The table lists the effective hole mass and maximum zone-centre phonon frequency without LO shift of 17 crystals that contain magnesium, calculated with PBEsol in GPAW.

```
crystal                   hole mass (mₑ)  max. phonon at Γ, no LO shift (cm⁻¹)
MgPb2TeSe2 (P-3m1)                 0.217                                211.18
Mg3Ag2Te4 (P-43m)                  0.202                                256.35
MgHgSe2 (P3m1)                     0.137                                269.96
MgCd2HgSe4 (Cm)                    0.174                                280.45
MgCd2Te2S (I-4m2)                  0.274                                286.28
NaMgAs (P4/nmm)                    0.254                                309.47
MgZn2Se3 (I-4m2)                   0.303                                320.94
LiMgAs (half-Heusler)              0.275                                325.84
MgZnSeS (P3m1)                     0.395                                349.84
MgAl2Se4 (spinel)                  0.618                                368.66
Mg4As2Se (P-6m2)                   0.476                                426.82
MgZnCd2O4 (P3m1)                   0.278                                593.47
MgGeN2 (R-3m)                      0.691                                677.27
MgSiO3 (R3c)                       1.748                                847.95
KMgH3 (cubic perovskite)           0.652                               1221.18
Mg3H2Cl4 (I4/mmm)                  0.871                               1671.31
MgCN2 (R-3m)                       1.178                               2126.35
```

The effective hole mass mostly rose with the maximum zone-centre phonon frequency without LO shift across the table. An exception appeared between MgHgSe2 and MgPb2TeSe2. The maximum zone-centre phonon frequency without LO shift was 269.96 cm⁻¹ for MgHgSe2 and 211.18 cm⁻¹ for MgPb2TeSe2, but the effective hole mass was 0.137 mₑ and 0.217 mₑ, so the effective hole mass of MgHgSe2 was smaller. Averaged over the 7 crystals that contain selenium, the maximum zone-centre phonon frequency without LO shift was 318.26 cm⁻¹, against 831.55 cm⁻¹ for the rest. Across the table, the maximum zone-centre phonon frequency without LO shift ranged from 211.18 cm⁻¹ for MgPb2TeSe2 to 2126.35 cm⁻¹ for MgCN2.